Crystals of space group Cm that contain oxygen: formation energy, effective electron mass and band gap

For 19 crystals of space group Cm that contain oxygen, formation energy, effective electron mass and band gap were computed with Quantum ESPRESSO at the PBE level and are collected below. Mean atomic masses follow directly from the chemical formulae and were not computed.

| crystal | mean atomic mass (u) | formation energy (eV/atom) | electron mass (mₑ) | band gap (eV) |
|---|---|---|---|---|
| LaLuY2O6 | 58.77 | −3.478 | 1.3 | 3.623 |
| Sc3AlO6 | 25.78 | −3.290 | 1.6 | 3.738 |
| Lu3GaO6 | 69.06 | −3.094 | 0.4 | 3.022 |
| Lu2SiGeO7 | 51.15 | −2.934 | 0.4 | 4.388 |
| LuScAlGaO6 | 41.26 | −2.893 | 0.4 | 3.486 |
| Sc3Zn2GaO8 | 33.10 | −2.581 | 0.4 | 2.679 |
| ScZn2Al3O8 | 27.48 | −2.576 | 0.4 | 2.818 |
| Al2SiGeO7 | 24.24 | −2.504 | 0.5 | 3.509 |
| HfSi2GeO8 | 36.27 | −2.407 | 0.5 | 3.053 |
| ZrTi5N4O6 | 30.16 | −2.377 | 1.2 | 1.667 |
| Rb6ScAlO6 | 48.62 | −1.926 | 0.4 | 2.522 |
| VMn2BiO7 | 43.80 | −1.753 | 1.0 | 0.605 |
| CaZn5O6 | 38.58 | −1.629 | 0.2 | 1.173 |
| Rb6AlInO6 | 53.61 | −1.593 | 0.4 | 1.932 |
| Ti4SN4O | 29.56 | −1.553 | 1.0 | 1.780 |
| Rb6AlTlO6 | 60.01 | −1.454 | 0.5 | 1.374 |
| Ga2Cd3SnO8 | 51.67 | −1.403 | 0.1 | 0.423 |
| CdSnO3 | 55.82 | −1.359 | 0.1 | 0.360 |
| Zn5CdO6 | 44.61 | −1.328 | 0.1 | 0.451 |

Band gaps range from 0.360 eV for CdSnO3 to 4.388 eV for Lu2SiGeO7. In general, formation energy falls as band gap rises in this set. Compared with Lu3GaO6, Al2SiGeO7 has a larger band gap (3.509 eV versus 3.022 eV) and yet a higher formation energy (−2.504 eV/atom versus −3.094 eV/atom). The 3 crystals that contain cadmium have a mean band gap of 0.411 eV, the others 2.586 eV. No conclusion on whether these crystals can be made follows from the calculations, and some have never been made.